Here we collect 6 crystals of the NiAs type that contain tellurium and list their density, Poisson's ratio, elastic constant C12 and lattice parameter c. All values were calculated with PBEsol, using VASP 6.6.1.

| crystal | density (g/cm³) | Poisson's ratio | C12 (GPa) | c (Å) |
|---|---|---|---|---|
| PdTe | 9.237 | 0.4049 | 114.9 | 5.620 |
| RhTe | 9.829 | 0.3730 | 127.1 | 5.592 |
| NiTe | 8.736 | 0.3532 | 100.8 | 5.185 |
| LaTe | 6.649 | 0.3099 | 41.3 | 8.026 |
| CoTe | 9.268 | 0.3096 | 99.7 | 5.201 |
| ScTe | 5.822 | 0.2825 | 39.1 | 6.945 |

If we sort the table by elastic constant C12, RhTe comes out on top with 127.1 GPa and ScTe at the bottom with 39.1 GPa. As a rule, the crystals with a higher elastic constant C12 also have a higher Poisson's ratio, though the rule is not strict. The tendency does not hold everywhere. Take RhTe and PdTe: RhTe has the higher elastic constant C12, 127.1 GPa against 114.9 GPa, but its Poisson's ratio of 0.3730 is lower than the 0.4049 of PdTe.